Worked example: elastic constant C12, shear modulus, Fermi velocity and density of states near the Fermi level of crystals of three elements

We start from a table of 9 crystals of three elements. For each one it gives the elastic constant C12, shear modulus, Fermi velocity and density of states near the Fermi level, as calculated with PBE in VASP 6.6.1.

```
crystal,structure,C12 (GPa),shear modulus (GPa),mean Fermi velocity (×10⁵ m/s),DOS within 0.2 eV of the Fermi level (states/eV per atom)
AlNiCu2,P3m1,107.70,54,4.981,0.47
Li2AlAg,Heusler,41.52,19,10.305,0.31
AlInAu,half-Heusler,65.67,23,11.703,0.31
TaNi2Ru,P4/mmm,215.32,111,2.444,0.88
LiIn2Pd,Heusler,60.30,26,10.424,0.28
Ni2CN,P4/mmm,225.71,62,3.414,0.79
WSiGe,I4mm,123.67,155,4.773,0.18
MnPtSi,half-Heusler,127.20,29,5.040,0.43
TaCo2Ir,P4/mmm,233.66,151,2.955,0.84
```

On the whole, the Fermi velocity decreases as the shear modulus increases. Check WSiGe and TaNi2Ru for yourself. WSiGe has the higher shear modulus (155 GPa, against 111 GPa for TaNi2Ru), yet its Fermi velocity (4.773 ×10⁵ m/s) is higher than that of TaNi2Ru (2.444 ×10⁵ m/s). In this set, no crystal has a shear modulus above that of WSiGe (155 GPa), and none has one below that of Li2AlAg (19 GPa).